The table lists the density of states near the Fermi level, Fermi velocity and volume per atom of 9 crystals of two elements, all calculated with PBEsol in VASP.

```
crystal   structure  DOS within 0.2 eV of the Fermi level (states/eV per atom)  mean Fermi velocity (×10⁵ m/s)  volume per atom (Å³)
MnCo2         P-3m1                                                        1.6                             2.8                  9.98
V2N       CdI2 type                                                        0.6                             4.0                 10.29
Mn3Pd    Cu3Au type                                                        1.2                             3.2                 11.44
Cu2Ag         P-3m1                                                        0.3                            11.1                 13.32
PdRh           R-3m                                                        1.7                             3.3                 14.00
Zn3Au         Fm-3m                                                        0.2                            14.3                 14.71
ZrMo      CsCl type                                                        1.7                             4.7                 17.98
Ag2Sb          R-3m                                                        0.3                            11.1                 19.93
GaBi           R-3m                                                        0.5                            11.7                 25.45
```

Crystals with a larger volume per atom mostly have a higher Fermi velocity as well. An exception is Ag2Sb against Zn3Au: Ag2Sb has the larger volume per atom of the two (19.93 Å³ against 14.71 Å³), yet its Fermi velocity of 11.1 ×10⁵ m/s is lower than that of Zn3Au (14.3 ×10⁵ m/s). Among these crystals, GaBi has the largest volume per atom, at 25.45 Å³, while MnCo2 has the smallest, at 9.98 Å³.